**Maximum gap near the Fermi level, distance to the site's neighbours and change in volume per atom across point defects in crystals that contain bismuth**

The table below lists maximum gap near the Fermi level, distance to the site's neighbours and change in volume per atom for 8 point defects in crystals that contain bismuth. All values were calculated with rev-vdW-DF2 in VASP 6.6.1.

| crystal | crystal structure | defect | max. gap near the Fermi level (eV) | mean distance to neighbours (Å) | change in volume (%) |
|---|---|---|---|---|---|
| GeBi4Te7 | P-3m1 | 14.3% As | 0.320 | 3.026 | -5.4 |
| BiSbTe2Se | Cm | Ge-doped, cell of 30 atoms | 0.356 | 2.979 | -2.0 |
| GeBi4Se7 | P-3m1 | Zn-doped, cell of 36 atoms | 0.384 | 3.040 | -1.9 |
| Bi3SbTe6 | R3m | 5.56% As | 0.207 | 2.862 | -1.8 |
| GeBi2Sb2Te7 | P3m1 | S-doped, cell of 36 atoms | 0.202 | 2.974 | -1.0 |
| SnBiSbTe4 | R3m | Zr-doped, cell of 28 atoms | 0.557 | 2.956 | -0.6 |
| GeBiSbS4 | R3m | Sn-doped, cell of 28 atoms | 0.220 | 2.852 | -0.4 |
| CuBiSCl2 | Cmcm | 16.7% Zn | 0.443 | 2.356 | 1.9 |

There is no clear link between change in volume per atom and maximum gap near the Fermi level among these crystals. Zr-doped SnBiSbTe4 has the largest maximum gap near the Fermi level in the table, at 0.557 eV. S-doped GeBi2Sb2Te7 has the smallest, at 0.202 eV.